## Computed maximum gap near the Fermi level and distance to the site's neighbours for nitrogen-doped crystals

Calculations with r2SCAN in VASP provided the maximum gap near the Fermi level and distance to the site's neighbours of the 13 nitrogen-doped crystals listed here.

```
crystal,crystal structure,defect,max. gap near the Fermi level (eV),mean distance to neighbours (Å)
NaLuS2,R-3m,"N-doped, cell of 28 atoms",2.8,2.687
Si4SnC5,R3m,"N-doped, cell of 40 atoms",0.4,1.959
GeC,zinc blende,"N-doped, cell of 32 atoms",1.6,2.013
Li3PO4,Pmn2_1,"N-doped, cell of 32 atoms",4.3,1.622
ZnS,zinc blende,"N-doped, cell of 32 atoms",2.6,1.958
SnS2,Fd-3m,"N-doped, cell of 24 atoms",1.2,2.202
BaSrO2,P-6m2,"N-doped, cell of 36 atoms",1.4,2.709
ZnIn4CdO8,F-43m,"N-doped, cell of 28 atoms",0.6,2.207
LiCrO2,R-3m,"N-doped, cell of 28 atoms",1.3,2.086
ScTlS2,P6_3/mmc,"N-doped, cell of 32 atoms",1.2,2.086
Al3As2P,I-4m2,"N-doped, cell of 30 atoms",1.7,2.000
TiSn3S8,R-3m,"N-doped, cell of 24 atoms",0.8,2.052
PtS,P4_2/mmc,"N-doped, cell of 32 atoms",0.7,2.126
```

The distance to the site's neighbours does not follow the maximum gap near the Fermi level in any clear way here.